Phosphorus-doped crystals that contain oxygen: substitution energy, gap between filled and empty levels and maximum atomic spin moment

Below are 8 phosphorus-doped crystals that contain oxygen with their substitution energy, gap between filled and empty levels and maximum atomic spin moment, all computed at the PBEsol level using SIESTA 5.4.2.

```
crystal   crystal structure                     defect  substitution energy (eV)  gap between filled and empty levels (eV)  max. spin moment of an atom (μB)
Al2O3                   R3m  P-doped, cell of 35 atoms                     8.815                                     0.187                             0.500
Y2TaNbO8                 C2  P-doped, cell of 24 atoms                     7.535                                     0.218                             0.589
HfTiO4               P2_1/m  P-doped, cell of 48 atoms                     6.882                                     0.000                             0.160
WPbO4                I4_1/a  P-doped, cell of 24 atoms                     5.889                                     0.209                             0.537
SiO2                     C2  P-doped, cell of 24 atoms                     5.722                                     1.269                             0.741
GeSnO4                 Cmmm  P-doped, cell of 24 atoms                     5.475                                     0.000                             0.660
TaNbO5                 P2/m  P-doped, cell of 28 atoms                     5.453                                     0.751                             0.697
Na3SbO3               I-43m  P-doped, cell of 28 atoms                     5.025                                     0.164                             0.377
```

Broadly, a larger gap between filled and empty levels goes with a larger maximum atomic spin moment in this set. P-doped Al2O3 runs against this trend: its gap between filled and empty levels is larger than that of P-doped GeSnO4 (0.187 eV against 0.000 eV), yet its maximum atomic spin moment, at 0.500 μB, is smaller than the 0.660 μB of P-doped GeSnO4. Of all entries, P-doped SiO2 has the largest maximum atomic spin moment, at 0.741 μB, and P-doped HfTiO4 the smallest, at 0.160 μB. The defects are neutral, and their energies are for atoms exchanged with the pure elements.